This entry covers 6 crystals of space group Pmc2_1 that contain germanium. Their lattice parameter a and lattice parameter b were calculated with MACE-MPA-0, using MACE 0.3.16.

\begin{tabular}{lrr}
\hline
crystal & a (Å) & b (Å) \\
\hline
ScNbSiGe & 3.75 & 5.182 \\
PtIrGe2 & 3.72 & 6.204 \\
NiPtSiGe & 3.52 & 5.980 \\
NiPdGe2 & 3.51 & 6.126 \\
NiPtGe2 & 3.61 & 6.087 \\
CoNiGe2 & 3.39 & 5.903 \\
\hline
\end{tabular}

The lattice parameter a and the lattice parameter b show no clear relation in this table. The lattice parameter a ranges from 3.39 Å for CoNiGe2 to 3.75 Å for ScNbSiGe.